Calculated mean nearest-neighbour distance, net spin moment per atom and density of states near the Fermi level for films with (110) faces that contain cobalt

The table below lists the mean nearest-neighbour distance, net spin moment per atom and density of states near the Fermi level of 9 films with (110) faces that contain cobalt, all calculated with PBEsol in GPAW.

| crystal | crystal structure | film | mean nearest-neighbour distance (Å) | net moment per atom (μB) | DOS within 0.2 eV of the Fermi level (states/eV per atom) |
|---|---|---|---|---|---|
| AlCoPtIr(110) | – | 8 Å, Pt at the surface | 2.495 | 0.341 | 1.2 |
| FeCoB(110) | Fmmm | 7.1 Å | 2.030 | 1.032 | 0.8 |
| CoAg(110) | P4/nmm | 5.8 Å | 2.477 | 0.906 | 0.7 |
| AlCo2Cu2(110) | Imm2 | 8.3 Å | 2.423 | 0.556 | 0.7 |
| Al2CoAg(110) | P4/mmm | 4.0 Å | 2.513 | 0.139 | 0.7 |
| HfCo(110) | CsCl type | 8.8 Å | 2.577 | 0.000 | 0.7 |
| MnFeCoPt(110) | P4mm | 4.0 Å | 2.422 | 2.204 | 0.7 |
| FeCo(110) | – | 10 Å, Fe at the surface | 2.392 | 2.234 | 0.7 |
| MnCo2Si(110) | Heusler | 7.9 Å | 2.357 | 1.084 | 0.7 |

On the whole, the mean nearest-neighbour distance goes down as the net spin moment per atom goes up: where the net spin moment per atom is larger, the mean nearest-neighbour distance tends to be smaller. MnFeCoPt(110) and FeCoB(110) go against this. Although MnFeCoPt(110) has the larger net spin moment per atom of the two, 2.204 μB against 1.032 μB, its mean nearest-neighbour distance is larger, 2.422 Å against 2.030 Å.

The net spin moment per atom spans from 0.000 μB for HfCo(110) to 2.234 μB for FeCo(110). Among the crystals that contain iron, 3 in all, the mean net spin moment per atom is 1.823 μB, while the remaining crystals average 0.504 μB.